Computed effective hole mass and effective electron mass of selected crystals of three elements

This section collects effective hole mass and effective electron mass for 7 crystals of three elements. All values are my own LDA results from FLEUR. The geometries come from a prior relaxation with rVV10.

| crystal | hole mass (mₑ) | electron mass (mₑ) |
|---|---|---|
| CdSnO2 (P4/nmm) | 0.9 | 0.6 |
| MoTeSe (P6_3mc) | 1.1 | 0.6 |
| Sc2Ge2Te5 (P-3m1) | 0.8 | 0.5 |
| GePbO2 (P4/nmm) | 1.1 | 0.3 |
| SnPb2I6 (P-3m1) | 0.7 | 0.3 |
| Sc2Ge2Se5 (P-3m1) | 0.7 | 0.2 |
| GeBi2Te4 (R-3m) | 0.1 | 0.1 |

On the whole, the effective hole mass rises with the effective electron mass, though not for every pair. The tendency does not hold for CdSnO2 and GePbO2. Although CdSnO2 has the larger effective electron mass, 0.6 mₑ compared with 0.3 mₑ, its effective hole mass of 0.9 mₑ is smaller than the 1.1 mₑ of GePbO2.